The table collects the calculated band gaps of 11 crystals that contain tellurium, obtained with HSE06+D3(BJ) as implemented in VASP. The calculations were carried out on structures that had already been relaxed with r2SCAN. The mean atomic mass listed in the table is obtained from the formula alone, not from the calculations.

```
crystal	structure	mean atomic mass (u)	band gap (eV)
Hg3Te2Se	C222	156	0.000
Cd5TeSeS3	Imm2	86	1.401
ZnHgTeS	P3m1	106	0.599
Mg5TeSeS3	Imm2	42	2.662
ZnCd4HgTe6	Pm	123	1.205
ZnCd3TeSe2S	Pm	90	1.314
Zn4TeSeS2	P3m1	67	1.275
ZnCd2Te3	Pm	112	1.597
ZnHgTeSe	P3m1	118	0.608
Cd2HgTe3	Pm	135	0.852
Zn4TeSe2S	Pmm2	72	2.010
```

An inverse relation between mean atomic mass and band gap is seen: the crystals with a higher mean atomic mass mostly show a smaller band gap. An exception to this tendency is provided by ZnCd4HgTe6 and ZnHgTeS: ZnCd4HgTe6 has the higher mean atomic mass of the two (123 u against 106 u), yet its band gap (1.205 eV) is larger than that of ZnHgTeS (0.599 eV).

The tendency is also broken by ZnCd2Te3 and Zn4TeSeS2. The mean atomic mass of ZnCd2Te3 (112 u) is higher than that of Zn4TeSeS2 (67 u), but the band gap of ZnCd2Te3 (1.597 eV) is larger than the 1.275 eV reported for Zn4TeSeS2. A mean band gap of 0.653 eV is obtained for the 5 crystals that contain mercury, and one of 1.710 eV for the rest.